### Calculated maximum gap near the Fermi level and distance to the site's neighbours of point defects in crystals that contain tin

Here we collect 11 point defects in crystals that contain tin and their maximum gap near the Fermi level and distance to the site's neighbours. Every value was calculated with PBEsol, using Quantum ESPRESSO.

| crystal | crystal structure | defect | max. gap near the Fermi level (eV) | mean distance to neighbours (Å) |
|---|---|---|---|---|
| ZrNiSn | half-Heusler | 12.5% Cu | 0.47 | 2.664 |
| SnO | – | F-doped, sheet, cell of 36 atoms | 2.65 | 2.388 |
| Mg2SiSnN4 | I-4 | 25% S | 0.87 | 2.295 |
| ZnSnP2 | I-42d | Cu-doped, cell of 32 atoms | 0.69 | 2.263 |
| SnC | P6_3mc | In-doped, cell of 32 atoms | 0.80 | 2.212 |
| SnPbF4 | C222_1 | In-doped, cell of 24 atoms | 1.27 | 2.176 |
| WSnO5 | C2 | In-doped, cell of 28 atoms | 2.43 | 2.146 |
| ZnSnO3 | R-3 | Ga-doped, cell of 40 atoms | 1.24 | 2.059 |
| HfSnO4 | Cmmm | Ta-doped, −0.8% biaxial strain in the (010) plane, cell of 24 atoms | 2.34 | 2.006 |
| Sr2HfSnO6 | I4/m | Al-doped, cell of 40 atoms | 4.30 | 1.954 |
| HfSi2SnO8 | I-4m2 | Al-doped, cell of 36 atoms | 2.81 | 1.747 |

There is a rough trend that the distance to the site's neighbours is smaller where the maximum gap near the Fermi level is larger. F-doped SnO and Ga-doped ZnSnO3 go the other way. Although the maximum gap near the Fermi level of F-doped SnO (2.65 eV) is larger than that of Ga-doped ZnSnO3 (1.24 eV), the distance to the site's neighbours of F-doped SnO (2.388 Å) is larger than that of Ga-doped ZnSnO3 (2.059 Å). The 3 crystals that contain hafnium have a mean distance to the site's neighbours of 1.902 Å, the others one of 2.275 Å. In terms of distance to the site's neighbours, Al-doped HfSi2SnO8 sits at the low end with 1.747 Å and ZrNiSn with 12.5% Cu at the high end with 2.664 Å.